Calculations with MS2 in GPAW give the ionisation energy and minimum direct gap shown here. The set holds 6 sheets that contain germanium. The geometry was not relaxed here. That step used PBE beforehand.

```
crystal    ionisation energy (eV)  minimum direct gap (eV)
SiGeSe2S2                   6.175                     0.56
GeSnSe4                     6.030                     0.64
GeSnSe2S2                   6.104                     0.66
GeBiSbSe4                   5.667                     1.09
GeBiSbS4                    6.006                     1.29
GeBrN                       6.623                     1.73
```

The largest minimum direct gap belongs to GeBrN (1.73 eV). The smallest minimum direct gap belongs to SiGeSe2S2 (0.56 eV). Minimum direct gap and ionisation energy do not follow each other in any clear way in this set.